A comparison of bulk modulus, transverse speed of sound and volume per atom across crystals of four elements

This table summarises the bulk modulus, transverse speed of sound and volume per atom of 11 crystals of four elements. The values are not measured but were calculated with MACE-MPA-0 in MACE 0.3.16.

```
crystal,structure,bulk modulus (GPa),transverse speed of sound (km/s),volume per atom (Å³)
CdHgTeSe,I-4m2,36.2,1.4,33.8
SnPbSeS,Pmm2,40.6,1.4,28.4
ScGaAg2S4,I-42m,54.7,1.8,23.4
Al2In2Sb3As,Cmm2,48.2,2.1,31.1
AlIn3Sb2P2,Cmm2,54.6,2.2,29.3
Ba2ScCu3O7,Pmmm,81.4,2.8,13.4
MnNi9PtRu,P4mm,204.1,3.0,11.8
HfGeSn2O8,Cmm2,186.6,3.7,11.8
TiNi4SiO8,F-43m,173.8,3.8,10.1
YScSi2O7,C2/c,145.6,4.1,12.7
Mg2ZrSiO6,R3,141.1,4.5,10.3
```

As a rule, though with some exceptions, the crystals with a larger volume per atom are those with a lower bulk modulus. MnNi9PtRu departs from this tendency. Its volume per atom is larger than that of TiNi4SiO8 (11.8 Å³ against 10.1 Å³), yet its bulk modulus is higher (204.1 GPa against 173.8 GPa). The 5 crystals that contain oxygen have a mean volume per atom of 11.7 Å³, compared with 26.3 Å³ for the remainder.